Results for the volume per atom, effective electron mass and minimum direct gap of crystals that contain zirconium

We calculated the volume per atom, effective electron mass and minimum direct gap of 12 crystals that contain zirconium with r2SCAN+rVV10, using VASP, and collected the results in the table below.

```
crystal            structure  volume per atom (Å³)  electron mass (mₑ)  minimum direct gap (eV)
ZrO2                    Pnma                21.153                 0.8                     4.86
ZrHfGe2O8              I-4m2                11.701                 0.5                     4.84
ZrO2                fluorite                10.937                 0.8                     4.26
ZrTiPb2O6              Fm-3m                13.062                 0.8                     2.90
PbZrO3      cubic perovskite                14.311                 0.3                     2.84
ZrNCl                   R-3m                17.263                 0.8                     2.45
ZrGeO3                  I4/m                15.351                 0.4                     2.11
Zr3N4                  I-43d                15.752                 0.6                     2.01
ZrS2               CdI2 type                22.820                 0.7                     1.81
Zr2Sn2SeS7              P3m1                23.397                 0.6                     1.38
ZrSnSe3S                P3m1                25.328                 0.4                     1.28
ZrTiI2N2                Pmm2                22.598                 0.4                     0.77
```

In general, a larger volume per atom went together with a smaller minimum direct gap, although not in every case. One deviation concerned ZrO2 (Pnma) and PbZrO3. Although ZrO2 (Pnma) had the larger volume per atom, with 21.153 Å³ against 14.311 Å³, its minimum direct gap (4.86 eV) was larger than that of PbZrO3 (2.84 eV).